Films with (001) faces: mean nearest-neighbour distance, minimum direct gap and surface energy

In the following table, 9 films with (001) faces are compared by their mean nearest-neighbour distance, minimum direct gap and surface energy. These values come from calculations with PBE in Quantum ESPRESSO 7.5.

| crystal | crystal structure | film | mean nearest-neighbour distance (Å) | minimum direct gap (eV) | surface energy (J/m²) |
|---|---|---|---|---|---|
| SiO2(001) | P4_12_12 | 8.9 Å | 1.596 | 3.656 | 1.88 |
| GeO2(001) | P4_12_12 | 11.0 Å | 1.740 | 2.058 | 1.36 |
| ZrSO(001) | P2_13 | 11.5 Å | 2.192 | 1.978 | 1.32 |
| ZrTiO4(001) | P2/c | 7.7 Å | 1.929 | 2.466 | 0.95 |
| SrCO3(001) | Pnma | 12.8 Å | 1.547 | 3.527 | 0.56 |
| ZnAs(001) | Pbca | 3.8 Å | 2.387 | 1.405 | 0.43 |
| PbF2(001) | Pnma | 15.7 Å | 2.408 | 4.560 | 0.16 |
| AgCl(001) | rock salt | 14.0 Å | 2.781 | 2.299 | 0.13 |
| TlCl(001) | rock salt | 16.3 Å | 3.142 | 2.706 | 0.07 |

The minimum direct gap ranges from 1.405 eV for ZnAs(001) up to 4.560 eV for PbF2(001). Comparing the minimum direct gap with the mean nearest-neighbour distance does not show a clear pattern in this table.